# Films with (010) faces that contain ruthenium: computed density of states near the Fermi level and work function

Listed are 10 films with (010) faces that contain ruthenium with their density of states near the Fermi level and work function, all calculated with r2SCAN as implemented in VASP 6.6.1. All crystal structures are those relaxed with PBEsol before the present runs.

```
crystal           crystal structure                    film  DOS within 0.2 eV of the Fermi level (states/eV per atom)  work function (eV)
RuGeO4(010)                    Cmmm                   9.5 Å                                                       0.54               6.398
VRuO4(010)                   P2_1/c                   9.5 Å                                                       0.60               5.564
Ir3Ru3S2O10(010)                  –  10 Å, S at the surface                                                       0.55               5.504
CuRuBC(010)                    Amm2                   5.3 Å                                                       0.70               4.978
NiPtRu2(010)                     Cm                   4.0 Å                                                       1.55               4.753
NiRuGe2(010)                 Pmc2_1                   6.2 Å                                                       0.52               4.218
ZrRuP(010)                     Pnma                   5.8 Å                                                       0.56               4.018
Zr3Ru2WSi3(010)                Amm2                  11.8 Å                                                       0.57               3.973
Al4RuMo(010)                   Cmmm                   8.5 Å                                                       0.25               3.875
ZrRuSi2(010)                 Pmc2_1                  14.1 Å                                                       0.58               2.999
```

Sorting by density of states near the Fermi level does not bring the work functions into any clear order.